### Films with (10-10) faces, surface energy and density of states near the Fermi level

The table lists the surface energy and density of states near the Fermi level of 9 films with (10-10) faces, calculated with PBEsol in the unnamed plane-wave code.

```
crystal          crystal structure    film  surface energy (J/m²)  DOS within 0.2 eV of the Fermi level (states/eV per atom)
WB3(10-10)                    R-3m   7.5 Å                   3.88                                                      0.307
Ta2NbN3(10-10)               P-62c   4.5 Å                   3.53                                                      0.905
Mo2C(10-10)                  P-31m  18.0 Å                   3.44                                                      0.745
ScCuSi(10-10)                P-62m  16.4 Å                   2.05                                                      0.300
FePd(10-10)                   R-3m   4.6 Å                   1.95                                                      0.774
MgCo2(10-10)              P6_3/mmc   4.1 Å                   1.85                                                      1.555
YMgAg(10-10)                 P-62m  19.6 Å                   1.27                                                      0.938
Cu3AuSn4(10-10)              P-3m1   7.2 Å                   0.91                                                      0.526
AgPtBi2(10-10)               P-3m1   7.7 Å                   0.67                                                      0.467
```

The density of states near the Fermi level ranges from 0.300 states/eV per atom for ScCuSi(10-10) to 1.555 states/eV per atom for MgCo2(10-10). Sorting by the surface energy does not give any clear pattern in the density of states near the Fermi level.